Calculations with PET-OMAD-S in UPET 0.3.1 provided the bulk modulus, Debye temperature, Young's modulus and Poisson's ratio of 18 crystals of four elements, which are listed in the table below.

\begin{tabular}{lrrrrr}
\hline
crystal & structure & bulk modulus (GPa) & elastic Debye temperature (K) & Young's modulus (GPa) & Poisson's ratio \\
\hline
TiMo3CN3 & P3m1 & 318.2 & 754.25 & 489.9 & 0.243 \\
Ta2NbV2C5 & Imm2 & 291.5 & 590.74 & 384.1 & 0.280 \\
BaSrZr2O6 & P4/mmm & 154.9 & 532.85 & 224.6 & 0.258 \\
ScGa4InN6 & Cm & 161.6 & 506.54 & 188.8 & 0.305 \\
Al8Sb3As2P3 & Pm & 64.6 & 353.91 & 86.2 & 0.278 \\
TiAl3WSn & Fdd2 & 90.6 & 341.41 & 120.6 & 0.278 \\
Na2ZrWS4 & P-6m2 & 67.9 & 333.65 & 91.7 & 0.275 \\
TaNb3Ru4Sb4 & P-43m & 172.5 & 311.46 & 162.8 & 0.343 \\
Na3LuY2S6 & C2/m & 45.3 & 309.86 & 67.0 & 0.254 \\
SrCu2SiS4 & I-42m & 62.1 & 288.11 & 57.5 & 0.346 \\
AlIn4As3P2 & C2 & 60.6 & 269.72 & 74.1 & 0.296 \\
AlGaIn2S6 & P1 & 26.3 & 251.41 & 42.8 & 0.229 \\
In5SbAsP3 & R3m & 55.0 & 241.72 & 65.2 & 0.302 \\
Pd8Ge4SnPb3 & Cm & 111.9 & 224.50 & 91.1 & 0.364 \\
GaIn4Sb3P2 & Cm & 50.1 & 221.13 & 59.3 & 0.303 \\
GaIn2SbAs2 & I-4m2 & 49.5 & 220.19 & 59.1 & 0.301 \\
AlGa2In2Sb5 & C222 & 44.1 & 219.03 & 59.2 & 0.276 \\
Cd2Hg3Se2S3 & R3m & 55.0 & 162.12 & 38.7 & 0.383 \\
\hline
\end{tabular}

With 754.25 K, the Debye temperature of TiMo3CN3 is the highest in the table. That of Cd2Hg3Se2S3, 162.12 K, is the lowest. For most pairs of crystals, the one with the higher Young's modulus also has the higher Debye temperature. Pd8Ge4SnPb3 and SrCu2SiS4 run against this tendency. Pd8Ge4SnPb3 has the higher Young's modulus of the two (91.1 GPa and 57.5 GPa), while its Debye temperature is lower (224.50 K and 288.11 K).